Computed elastic constant C33, Poisson's ratio and elastic constant C44 for a set of crystals that contain nitrogen

The table below collects the elastic constant C33, Poisson's ratio and elastic constant C44 for 8 crystals that contain nitrogen. Every value comes from a PET-MAD-S 1.6 calculation carried out in UPET 0.3.1.

| crystal | structure | C33 (GPa) | Poisson's ratio | C44 (GPa) |
|---|---|---|---|---|
| HfCuN2 | P3m1 | 376.57 | 0.350 | 32.51 |
| Al2In4PN5 | P3m1 | 271.31 | 0.319 | 51.81 |
| Ti2NbN3 | I4/mmm | 579.72 | 0.303 | 74.39 |
| Al3P2N | P3m1 | 241.78 | 0.264 | 52.96 |
| TaMo2CN2 | P3m1 | 600.92 | 0.248 | 148.06 |
| HfVCN | R3m | 435.79 | 0.237 | 183.57 |
| Sc4AlN5 | R-3m | 461.92 | 0.190 | 160.19 |
| Ti3VAl2N2 | P3m1 | 307.09 | 0.176 | 135.28 |

Of all entries, HfVCN has the highest elastic constant C44, at 183.57 GPa, while HfCuN2 has the lowest elastic constant C44, at 32.51 GPa. Looking at the Poisson's ratio and the elastic constant C44 side by side, one tends to fall as the other rises: a higher Poisson's ratio mostly comes with a lower elastic constant C44. One departure from this trend is HfVCN: its Poisson's ratio of 0.237 is higher than that of Ti3VAl2N2 (0.176), yet its elastic constant C44, 183.57 GPa, is higher than the 135.28 GPa of Ti3VAl2N2.